### Data set: Young's modulus and longitudinal speed of sound of crystals of space group C2/c

What follows is a table of Young's modulus and longitudinal speed of sound for 12 crystals of space group C2/c, computed with MACE 0.3.16 at the MACE-MPA-0 level.

```
crystal	Young's modulus (GPa)	longitudinal speed of sound (km/s)
Ga2Si2O7	165	7.037
LuYSi2O7	166	6.770
ScNbO4	130	6.504
Ga2GeO5	154	6.480
Li3Ni2SbO6	144	6.022
PtP2	215	5.688
Fe2Pd	107	4.680
Na2LiAgO2	29	4.022
Sr2ZnPd2	54	3.416
BaCuAgO2	43	3.409
NbAg3O4	26	2.866
Au2GeO2	47	2.800
```

The Young's modulus ranges from 26 GPa for NbAg3O4 up to 215 GPa for PtP2. A higher longitudinal speed of sound mostly goes together with a higher Young's modulus in this set, with some exceptions. Set against PtP2, ScNbO4 breaks the pattern: with 6.504 km/s its longitudinal speed of sound is higher than the 5.688 km/s of PtP2, but with 130 GPa its Young's modulus is lower than the 215 GPa of PtP2. Taken together, the 3 crystals in the table that contain silver reach a mean Young's modulus of 33 GPa, while the others average 131 GPa.